**Calculated maximum atomic spin moment, change in volume per atom, distance to the site's neighbours and density of states near the Fermi level for nickel-doped crystals**

For 8 nickel-doped crystals I give here the maximum atomic spin moment, change in volume per atom, distance to the site's neighbours and density of states near the Fermi level. The values come from my own calculations with PBEsol, run in the unnamed plane-wave code.

| crystal | crystal structure | defect | max. spin moment of an atom (μB) | change in volume (%) | mean distance to neighbours (Å) | DOS within 0.4 eV of the Fermi level (states/eV per atom) |
|---|---|---|---|---|---|---|
| ZrTi2Cr2N5 | R3m | Ni-doped, cell of 40 atoms | 2.04 | 0.213 | 2.13 | 0.5 |
| FeGe2 | I4/mcm | Ni-doped, cell of 24 atoms | 1.27 | 0.120 | 2.51 | 0.5 |
| CuRh2Si | Heusler | Ni-doped, cell of 32 atoms | 0.36 | −0.096 | 2.50 | 0.6 |
| MnGaCo2 | Heusler | Ni-doped, cell of 32 atoms | 2.71 | 0.340 | 2.46 | 0.6 |
| MnSb | NiAs type | Ni-doped, cell of 32 atoms | 2.82 | −1.709 | 2.63 | 0.8 |
| Fe | bcc | Ni-doped, cell of 32 atoms | 2.22 | 0.334 | 2.43 | 1.0 |
| HfCoPt6 | P4/mmm | Ni-doped, cell of 32 atoms | 2.15 | −0.112 | 2.74 | 1.0 |
| HfCo2 | cubic Laves | Ni-doped, cell of 24 atoms | 0.47 | 0.507 | 2.41 | 1.2 |

The largest distance to the site's neighbours in the table belongs to Ni-doped HfCoPt6 (2.74 Å), the smallest to Ni-doped ZrTi2Cr2N5 (2.13 Å). A larger change in volume per atom mostly goes with a smaller distance to the site's neighbours in this table. Compare Ni-doped MnGaCo2 and Ni-doped ZrTi2Cr2N5. Although the change in volume per atom of Ni-doped MnGaCo2 (0.340 %) is larger than that of Ni-doped ZrTi2Cr2N5 (0.213 %), the distance to the site's neighbours of Ni-doped MnGaCo2 (2.46 Å) is larger than that of Ni-doped ZrTi2Cr2N5 (2.13 Å).